**Survey of density and minimum optical phonon frequency in crystals of space group Imm2**

Listed below are 18 crystals of space group Imm2 with their density and minimum optical phonon frequency. All values were computed with MACE-MPA-0 using MACE.

```
crystal      density (g/cm³)  min. optical phonon at Γ (cm⁻¹)
Mg2Zn2CdSe5              4.3                               39
Ga5P3N2                  4.6                               77
GaSbTe2Se                6.2                              -80
ZnCd4Te5                 5.4                               29
Ga2B3P5                  3.7                               85
LuYIn2O6                 7.2                             -102
SbAsTe2Se                6.3                              -73
Ga2InAs3                 5.2                               60
BaSrZr2O6                5.6                              -36
AlGa4Sb5                 5.1                               46
NaLaRu2O6                6.3                               75
Ti2Mo2CN3                7.1                              121
CoNiPdSi6                5.1                               79
Cr3MoN2                  7.5                               94
MnCd4Te5                 5.3                               28
YHfFe2Co2                9.2                              103
AlGaIn2O6                4.3                               48
YScGaN3                  5.6                             -173
```

The data give no clear trend of density with minimum optical phonon frequency. For the 3 entries that contain yttrium, the mean minimum optical phonon frequency comes to -57 cm⁻¹. For the rest it is 39 cm⁻¹. Negative entries in the table denote imaginary phonon frequencies. Their presence indicates that the structure is not stable in this form.